### Calculated substitution energy, change in volume per atom, maximum gap near the Fermi level and distance to the site's neighbours of point defects in crystals that contain sodium

This table lists 7 point defects in crystals that contain sodium with their substitution energy, change in volume per atom, maximum gap near the Fermi level and distance to the site's neighbours. All values were calculated with PBEsol in GPAW.

```
crystal   crystal structure                                                                defect  substitution energy (eV)  change in volume (%)  max. gap near the Fermi level (eV)  mean distance to neighbours (Å)
K2NaCl3               P-3m1                                            Ba-doped, cell of 24 atoms                     0.958                 5.414                                4.72                           3.0604
KNaI2                  R-3m                                            Te-doped, cell of 28 atoms                     2.800                 0.100                                2.72                           3.3790
Na2Cd3S4              P-43m                                            Pt-doped, cell of 36 atoms                     3.611                -2.187                                0.45                           2.3978
Na3AsS4               I-43m                                            Si-doped, cell of 32 atoms                    -1.019                -1.211                                1.38                           2.1429
NaScO2                 R-3m  Cd-doped, +4.5% biaxial strain in the (0001) plane, cell of 28 atoms                     3.217                 1.591                                2.71                           2.5595
Na6ZnSe4             P6_3mc                                             S-doped, cell of 44 atoms                    -0.133                -0.647                                1.67                           2.3505
NaI                  I4/mmm   Sr-doped, −1.2% biaxial strain in the (001) plane, cell of 32 atoms                     0.863                 2.478                                3.57                           3.2261
```

Of all entries, Ba-doped K2NaCl3 has the largest maximum gap near the Fermi level (4.72 eV) and Pt-doped Na2Cd3S4 the smallest (0.45 eV). On the whole, maximum gap near the Fermi level follows change in volume per atom: where the change in volume per atom is larger, the maximum gap near the Fermi level tends to be larger. Against this tendency, Cd-doped NaScO2 has a larger change in volume per atom than Te-doped KNaI2 (1.591 % against 0.100 %) but a smaller maximum gap near the Fermi level (2.71 eV against 2.72 eV).

All defects are taken as neutral. Their energies refer to exchange of atoms with the pure elements.